## Table of band gap and effective hole mass for crystals of space group P2/m

Calculated with LAK in VASP 6.6.1: band gap and effective hole mass for 6 crystals of space group P2/m. Geometries come from an earlier relaxation with PBE.

```
crystal    band gap (eV)  hole mass (mₑ)
YScAlGaN4          1.381            0.36
YSc2AlN4           0.946            0.38
InCu2BiO4          1.707            1.23
AlInCu2O4          1.393            1.26
AlGaSnO5           2.941            3.86
ScGaSnO5           2.889            5.44
```

- ScGaSnO5 has the largest effective hole mass at 5.44 mₑ. YScAlGaN4 has the smallest effective hole mass at 0.36 mₑ.
- A larger band gap generally goes with a larger effective hole mass here, though not in every case.
- YScAlGaN4 and YSc2AlN4 go against this: YScAlGaN4 has the larger band gap (1.381 eV against 0.946 eV) but the smaller effective hole mass (0.36 mₑ against 0.38 mₑ).
- Mean effective hole mass: 3.22 mₑ for the 3 crystals that contain gallium, 0.96 mₑ for the others.